# Effective hole mass, lattice parameter a, minimum direct gap and elastic constant C33 of crystals of space group P3m1 that contain sulfur

We calculated the effective hole mass, lattice parameter a, minimum direct gap and elastic constant C33 of 8 crystals of space group P3m1 that contain sulfur. The method was PBEsol. The program was VASP 6.6.1. The results are collected in the table below.

```
crystal     hole mass (mₑ)  a (Å)  minimum direct gap (eV)  C33 (GPa)
BaHfS3               0.813  4.433                    1.629      81.22
Mg3Zn2CdS6           0.605  3.944                    1.903     110.01
YAgS2                0.553  4.001                    2.057     106.96
Be2HgS3              0.527  3.611                    1.105     190.87
MgZnCd4S6            0.438  4.045                    1.342     104.65
Mg3Cd3Se5S           0.394  4.234                    1.234      77.61
CuAsS2               0.307  3.674                    0.832     156.52
MgZn2TeS2            0.265  4.038                    0.457     103.24
```

Let us start with the elastic constant C33. Be2HgS3 has the highest elastic constant C33 in the table, at 190.87 GPa. Mg3Cd3Se5S has the lowest, at 77.61 GPa. A pattern appears when we sort by lattice parameter a. As the lattice parameter a becomes larger, the elastic constant C33 mostly becomes lower. Some crystals may break the pattern.

Not every crystal follows this trend. Compare BaHfS3 with Mg3Cd3Se5S. BaHfS3 has the larger lattice parameter a of the two, 4.433 Å against 4.234 Å. Yet its elastic constant C33 is higher, 81.22 GPa against 77.61 GPa. Let us compare averages. The 4 crystals that contain magnesium have a mean elastic constant C33 of 98.88 GPa. The rest have a mean elastic constant C33 of 133.89 GPa.